# Band gap and effective electron mass of crystals of space group P4/mmm

The band gap and effective electron mass listed here for 6 crystals of space group P4/mmm are calculated values (PBE, FLEUR MaX-R8.1). Geometries come from an earlier relaxation with LDA. Mean atomic masses come from the chemical formulas, not from the calculations.

| crystal | band gap (eV) | mean atomic mass (u) | electron mass (mₑ) |
|---|---|---|---|
| BaSn2PbO6 | 1.51 | 68 | 0.245 |
| La2GaInO6 | 1.78 | 56 | 0.703 |
| La2AlGaO6 | 3.51 | 47 | 0.571 |
| CsPbBrCl2 | 1.43 | 98 | 0.188 |
| CsPbBr2Cl | 1.38 | 107 | 0.185 |
| Rb2LiBiCl6 | 1.48 | 60 | 0.206 |

A higher mean atomic mass generally goes with a smaller band gap here, though not in every case. The tendency fails for BaSn2PbO6 compared with Rb2LiBiCl6. Its mean atomic mass is higher (68 u against 60 u), but its band gap is larger (1.51 eV against 1.48 eV). The 3 crystals that contain chlorine have a mean band gap of 1.43 eV, the others one of 2.27 eV. Calculations of this kind do not show whether all of these crystals can be made. Some exist only on paper.